For 16 single layers, the electron affinity and ionisation energy were calculated with HSE06@PBE using GPAW. The values are given below. Geometries were taken from a previous relaxation with PBEsol.

```
crystal	electron affinity (eV)	ionisation energy (eV)
ZrSnS4	6.0	7.118
HfSn3Se8	5.6	6.461
HfSn3S8	5.5	7.373
HfSn2S6	5.4	7.434
Hf2SnS6	5.1	7.079
Sn3Se2S4	4.9	6.622
RbNbCl6	4.8	8.567
HgSbSe3	4.8	5.984
ZnCdF4	4.4	10.712
InSbS3	4.3	6.422
In2Se5	3.9	5.909
Ga2TeSe	3.5	5.933
WMoTeSe3	3.2	5.118
AlP	2.6	5.848
ZrCl2	2.5	4.005
ZrF2	2.1	4.423
```

Of all entries, ZrSnS4 has the largest electron affinity, at 6.0 eV, while ZrF2 has the smallest electron affinity, at 2.1 eV. A larger electron affinity mostly goes together with a higher ionisation energy in this table. An exception is found for HfSn3Se8 and ZnCdF4: HfSn3Se8 has the larger electron affinity of the two (5.6 eV against 4.4 eV), yet its ionisation energy is lower (6.461 eV against 10.712 eV). When only the 6 crystals that contain tin are considered, the mean electron affinity is 5.4 eV. The rest average 3.6 eV.